The table lists the lattice parameter c, volume per atom and bulk modulus of 16 crystals of space group I-42d, all calculated with LDA in CP2K 2026.2.

```
crystal  c (Å)  volume per atom (Å³)  bulk modulus (GPa)
CdSnSb2  12.75                  33.2                  46
ZnSnSb2  12.46                  30.1                  51
TlAgSe2  12.14                  27.8                  55
GaAgTe2  12.08                  29.4                  54
ZnGeSb2  12.00                  27.3                  55
In2AsP   11.88                  26.2                  65
CdSnAs2  11.88                  27.1                  59
Zn2TeSe  11.60                  24.5                  63
Al2GeSe  11.45                  23.0                  63
ZnPbP2   11.37                  22.6                  71
CdGeAs2  11.22                  24.3                  65
GaAgSe2  11.06                  23.8                  67
CuInS2   10.95                  20.3                  82
MgSiP2   10.11                  20.4                  78
Si2SnC    9.72                  16.2                 121
GeS2      9.17                  21.7                  28
```

The bulk modulus ranged from 28 GPa for GeS2 to 121 GPa for Si2SnC. In most cases, a higher bulk modulus went with a smaller volume per atom. In2AsP and GeS2 went against this. With a bulk modulus of 65 GPa, In2AsP exceeded GeS2, at 28 GPa, yet the volume per atom of In2AsP was 26.2 Å³ and thus larger than the 21.7 Å³ of GeS2.